For 15 oxygen vacancies, the gap between filled and empty levels and defect formation energy were calculated with PBEsol using Quantum ESPRESSO, and the values are given below.

| crystal | crystal structure | defect | gap between filled and empty levels (eV) | defect formation energy (eV) |
|---|---|---|---|---|
| Ba2TiSnO6 | Amm2 | O vacancy (next to 2 Sn), cell of 29 atoms | 0.675 | 3.984 |
| Hf3TiO8 | P-43m | O vacancy (4-fold site), cell of 23 atoms | 0.767 | 5.857 |
| MgGeO3 | R-3 | O vacancy, cell of 39 atoms | 2.653 | 5.008 |
| ScGa2InO6 | P3m1 | O vacancy (next to 1 Ga and 3 In), cell of 29 atoms | 0.460 | 4.294 |
| Mg3Zn2O5 | R-3m | O vacancy (next to 6 Mg), cell of 39 atoms | 0.285 | 6.757 |
| Mg2Pd3O8 | P6_3mc | O vacancy (next to 3 Pd), cell of 25 atoms | 0.000 | 1.582 |
| ZrHf2TiO8 | Pm | O vacancy (next to 2 Hf and 1 Ti), cell of 23 atoms | 0.474 | 5.356 |
| NaAl3H6Se2O14 | R-3m | O vacancy (2-fold site), cell of 25 atoms | 3.376 | 1.173 |
| ScGa3O6 | Cm | O vacancy (next to 1 Ga and 2 Sc), cell of 29 atoms | 2.170 | 4.821 |
| AlGa2InO6 | R3 | O vacancy (site 2 of 2), cell of 39 atoms | 1.995 | 4.979 |
| Mg3ZnO4 | Pm-3m | O vacancy (next to 4 Mg and 2 Zn), cell of 31 atoms | 2.039 | 5.606 |
| YAlIn2O6 | R3 | O vacancy (site 2 of 2), cell of 39 atoms | 1.766 | 4.600 |
| GaCuW2O8 | P2 | O vacancy (site 2 of 4), cell of 23 atoms | 0.684 | 4.702 |
| Mg2ZnO3 | C2/m | O vacancy (next to 3 Mg and 3 Zn), −1% biaxial strain in the (11-20) plane, cell of 23 atoms | 1.984 | 5.278 |
| Hf2SiGeO8 | I-4 | O vacancy (next to 1 Ge), cell of 23 atoms | 3.165 | 4.033 |

Of all entries, the O vacancy in NaAl3H6Se2O14 has the largest gap between filled and empty levels, at 3.376 eV, while the O vacancy in Mg2Pd3O8 has the smallest, at 0.000 eV. The values show no evident connection between the gap between filled and empty levels and the defect formation energy. The mean gap between filled and empty levels is 2.379 eV for the 3 crystals that contain aluminium and 1.280 eV for all others.

Neutral defects are considered throughout, with energies referred to the pure elements as the source and sink of the exchanged atoms.